### Maximum zone-centre phonon frequency without LO shift and volume per atom in crystals of space group P-3m1

The table below lists the maximum zone-centre phonon frequency without LO shift and volume per atom of 6 crystals of space group P-3m1, all calculated with PBE in VASP 6.6.1.

```
crystal   max. phonon at Γ, no LO shift (cm⁻¹)  volume per atom (Å³)
KInBr2                                     122                 38.00
CaCd2Sb2                                   157                 29.53
SnPb2Se3                                   147                 29.33
Cd3SeS2                                    246                 21.74
Cu2Pt                                      233                 13.44
ScGa3O6                                    638                 11.04
```

The maximum zone-centre phonon frequency without LO shift and the volume per atom are broadly linked in an inverse way, in that crystals with a higher maximum zone-centre phonon frequency without LO shift mostly show a smaller volume per atom. One exception is CaCd2Sb2. Its maximum zone-centre phonon frequency without LO shift of 157 cm⁻¹ is higher than the 147 cm⁻¹ of SnPb2Se3, but its volume per atom, at 29.53 Å³, is larger than that of SnPb2Se3, at 29.33 Å³. Of all the crystals in the table, ScGa3O6 has the highest maximum zone-centre phonon frequency without LO shift, at 638 cm⁻¹, and KInBr2 has the lowest, at 122 cm⁻¹.